The density of states near the Fermi level and work function were calculated for 16 films with (100) faces. The method is LDA. The program is VASP. Before these calculations, the structures were relaxed with r2SCAN.

```
crystal,crystal structure,film,DOS within 0.2 eV of the Fermi level (states/eV per atom),work function (eV)
HfSi(100),Pnma,13.7 Å,0.523,3.08
LaMg2Zn2(100),I4/mmm,4.3 Å,1.043,3.61
BaPtSi3(100),I4mm,11.0 Å,0.428,3.76
CeCu2Si2(100),I4/mmm,4.0 Å,3.484,4.08
SrCu2Sb2(100),P4/nmm,11.3 Å,0.315,4.16
SrPd2As2(100),I4/mmm,8.7 Å,0.408,4.18
LaRhGe3(100),I4mm,6.6 Å,0.383,4.20
HfVSi(100),P4/nmm,5.4 Å,1.057,4.36
BaPt4Si4(100),I4/m,16.9 Å,0.344,4.48
LuNi2B2C(100),I4/mmm,6.9 Å,0.521,4.55
SrCu2O3(100),Cmmm,9.8 Å,0.644,4.60
PdRuSiGe(100),P2_1,14.4 Å,0.319,4.64
TiNiSiGe(100),Pmn2_1,5.8 Å,0.818,4.68
Ti2NiIrSi2(100),Pmn2_1,7.4 Å,0.858,4.74
ZrNi2Si2(100),I4/mmm,11.2 Å,0.763,4.81
TiNbO4(100),Cmmm,13.2 Å,0.513,5.17
```

The work function is largest for TiNbO4(100) (5.17 eV) and smallest for HfSi(100) (3.08 eV). No clear tendency connects the work function with the density of states near the Fermi level in these crystals.

Among the crystals, 3 contain titanium. On average, their work function is 4.86 eV. The remaining crystals average 4.19 eV. For CeCu2Si2(100), the work function is 4.08 eV and the density of states near the Fermi level is 3.484 states/eV per atom. For SrCu2Sb2(100), they are 4.16 eV and 0.315 states/eV per atom. So the work function matches closely, but the density of states near the Fermi level clearly differs.